The table lists Fermi velocity, density of states near the Fermi level and net spin moment per atom for 7 crystals of three elements, calculated with revPBE in VASP. Before these calculations, each structure was relaxed with PBEsol. Unlike the other columns, the mean atomic mass is taken from the formula.

\begin{tabular}{lrrrr}
\hline
crystal & mean Fermi velocity (×10⁵ m/s) & mean atomic mass (u) & DOS within 0.2 eV of the Fermi level (states/eV per atom) & net moment per atom (μB) \\
\hline
LaMnAu2 (P4/mmm) & 4.5 & 147 & 0.644 & 1.0 \\
CoCuPt2 (Pmmm) & 3.5 & 128 & 0.869 & 0.6 \\
Fe2PdPt (Pmmm) & 4.5 & 103 & 0.626 & 1.6 \\
FeCo2Pt (P2/m) & 3.0 & 92 & 0.892 & 1.6 \\
HfVN2 (Imm2) & 2.0 & 64 & 0.392 & 0.2 \\
AlCoRh (P3m1) & 3.0 & 63 & 0.882 & 0.4 \\
ZrVN2 (Imm2) & 2.0 & 43 & 0.449 & 0.2 \\
\hline
\end{tabular}

- Averaged over the 3 crystals that contain platinum, the net spin moment per atom is 1.3 μB. Over the others it is 0.5 μB.
- Net spin moment per atom and Fermi velocity tend to rise together.
- Compared with LaMnAu2, FeCo2Pt has the larger net spin moment per atom (1.6 μB against 1.0 μB), yet its Fermi velocity of 3.0 ×10⁵ m/s is lower than the 4.5 ×10⁵ m/s of LaMnAu2.